# A survey of crystals of space group P6_3/mmc: computed net spin moments per atom

Calculations with FLEUR at the PBE level supply the net spin moments per atom of the 8 crystals of space group P6_3/mmc assembled in the table. Structural relaxation preceded the calculations and was performed with PBEsol. The mean atomic mass requires no calculation, since it is fixed by the formula of each crystal.

| crystal | mean atomic mass (u) | net moment per atom (μB) |
|---|---|---|
| EuTl2 | 186.91 | 2.34 |
| Gd2In | 143.11 | 5.00 |
| GdZnTl | 142.34 | 2.45 |
| Zr2CrN | 62.11 | 0.49 |
| Zr2VC | 61.35 | 0.28 |
| Co | 58.93 | 1.59 |
| ScFe2 | 52.22 | 0.81 |
| NiAgO2 | 49.64 | 0.22 |

The net spin moment per atom spans the range from 0.22 μB for NiAgO2 to 5.00 μB for Gd2In. In most of these crystals a higher mean atomic mass is matched by a larger net spin moment per atom, although this holds as a tendency rather than a rule. One departure from the trend concerns Zr2CrN and Co. Although the mean atomic mass of Zr2CrN is higher, at 62.11 u compared with 58.93 u, its net spin moment per atom is smaller, 0.49 μB against 1.59 μB.